The table below gives the minimum direct gaps of 8 crystals of space group C2/m, calculated with RPBE in Quantum ESPRESSO. The geometries used here are not relaxed with the same method as the properties. They come from an earlier relaxation with PBE. Mean atomic masses are included for reference. They are fixed by the composition and do not come from the calculations.

| crystal | mean atomic mass (u) | minimum direct gap (eV) |
|---|---|---|
| Sc3Al2N5 | 25.89 | 1.61 |
| TiSi3O8 | 21.68 | 1.80 |
| Ga2O3 | 37.49 | 2.22 |
| ZrSi3O8 | 25.29 | 3.11 |
| LuGaO3 | 58.54 | 3.13 |
| K2MgSnF6 | 33.52 | 3.13 |
| Li5NbO5 | 18.87 | 3.26 |
| HfSi3O8 | 32.56 | 3.62 |

In this table the minimum direct gap and the mean atomic mass vary without any obvious connection to one another. The mean atomic masses of ZrSi3O8 and LuGaO3, at 25.29 u and 58.54 u, are well apart, even though their minimum direct gaps are nearly equal at 3.11 eV and 3.13 eV. In terms of minimum direct gap, HfSi3O8 (3.62 eV) and Sc3Al2N5 (1.61 eV) mark the two ends of the range.